## Table of band gap and formation energy for crystals that contain phosphorus

Here we compare 10 crystals that contain phosphorus. We calculate their band gap and formation energy with r2SCAN, using VASP.

\begin{tabular}{lrr}
\hline
crystal & band gap (eV) & formation energy (eV/atom) \\
\hline
Zn4PC4N7 (P1) & 2.97 & -0.11 \\
ZnGeP2 (I-42d) & 1.44 & -0.29 \\
WP2 (C2/m) & 0.00 & -0.38 \\
Ga4SbAsP2 (I-42m) & 0.97 & -0.39 \\
CrP (NiAs type) & 0.00 & -0.39 \\
Ga4As3P (R3m) & 1.18 & -0.47 \\
Al4SbAsP2 (I-42m) & 1.23 & -0.55 \\
Al8Ga2SbAs5P4 (C2) & 1.52 & -0.57 \\
Al4Ga2AsP5 (Cm) & 1.78 & -0.65 \\
Ag6AsPO8 (P23) & 0.26 & -1.01 \\
\hline
\end{tabular}

We see no clear link between the formation energy and the band gap here. The formation energy ranges from -1.01 eV/atom for Ag6AsPO8 to -0.11 eV/atom for Zn4PC4N7. The mean formation energy comes to -0.61 eV/atom for the 6 crystals that contain arsenic, against -0.29 eV/atom for the rest.